Films that contain hafnium: work function and density of states near the Fermi level

For 12 films that contain hafnium we calculated the work function and density of states near the Fermi level with revPBE, running SIESTA, and the results are summarised below. The crystal structures had been relaxed beforehand with PBEsol.

\begin{tabular}{lrrrr}
\hline
crystal & crystal structure & film & work function (eV) & DOS within 0.2 eV of the Fermi level (states/eV per atom) \\
\hline
HfTa2C3(10-10) & P-3m1 & 5.5 Å & 4.064 & 0.51 \\
HfWN2(11-20) & P-6m2 & 7.3 Å & 3.736 & 0.55 \\
Hf2TiTaSi4(100) & – & 7 Å, Ta at the surface & 3.571 & 0.61 \\
HfTiSi2(100) & – & 7 Å, Ti at the surface & 3.396 & 0.58 \\
Hf3TiN2(010) & Amm2 & 3.7 Å & 3.182 & 0.93 \\
ZrHfN2(11-20) & P-6m2 & 7.9 Å & 3.142 & 0.53 \\
HfCuGe(001) & I4/mmm & 20.0 Å & 2.985 & 0.36 \\
HfTiN(100) & Cmmm & 10.4 Å & 2.860 & 0.65 \\
Hf2NbN3(001) & Immm & 14.2 Å & 2.839 & 0.43 \\
Hf6Al2CN(110) & C2/m & 6.3 Å & 2.828 & 0.89 \\
HfTa2O6(100) & I4/mmm & 5.3 Å & 2.563 & 0.61 \\
ZrHfTiN3(010) & Imm2 & 6.7 Å & 2.049 & 0.33 \\
\hline
\end{tabular}

The values give no clear sign that density of states near the Fermi level and work function are connected in this set. HfTa2C3(10-10) has the largest work function in the table (4.064 eV), and ZrHfTiN3(010) the smallest work function (2.049 eV).